Crystals of space group P2/m that contain cadmium: density, volume per atom and band gap

The density, volume per atom and band gap in this table came from r2SCAN calculations run in VASP, one for each of the 10 crystals of space group P2/m that contain cadmium.

| crystal | density (g/cm³) | volume per atom (Å³) | band gap (eV) |
|---|---|---|---|
| Cd6Te5Se | 7.0 | 27.7 | 0.00 |
| AlCdS2Cl | 3.5 | 22.9 | 1.78 |
| Cd8SeS7 | 6.0 | 20.7 | 0.44 |
| Mg3CdF8 | 3.9 | 11.8 | 5.58 |
| Ca5CdO6 | 4.1 | 13.7 | 3.61 |
| HfCd4SnO8 | 8.1 | 12.9 | 1.52 |
| Al5Cd3 | 5.2 | 18.8 | 0.00 |
| Cd3TeSe2 | 6.9 | 24.9 | 0.00 |
| InCdS2Cl | 4.5 | 24.3 | 1.08 |
| GaCdS2Cl | 4.0 | 23.2 | 1.15 |

Swapping one element for the next one down its group, as in AlCdS2Cl 1.78 eV, GaCdS2Cl 1.15 eV, InCdS2Cl 1.08 eV, lowered the band gap at each step. Crystals whose volume per atom was larger usually had a band gap that was smaller, with some exceptions. InCdS2Cl and Al5Cd3 were among the cases that broke the trend. With 24.3 Å³, InCdS2Cl had a volume per atom that was larger than the 18.8 Å³ of Al5Cd3, and still its band gap of 1.08 eV was larger than the 0.00 eV of Al5Cd3. Likewise, when we put GaCdS2Cl next to Cd8SeS7, GaCdS2Cl had the larger volume per atom at 23.2 Å³ compared with 20.7 Å³, but for band gap it was the other way round from what the trend suggested, with 1.15 eV for GaCdS2Cl being larger than 0.44 eV for Cd8SeS7. Among the 3 crystals that contain selenium, the average band gap was 0.15 eV, against 2.10 eV among all the others.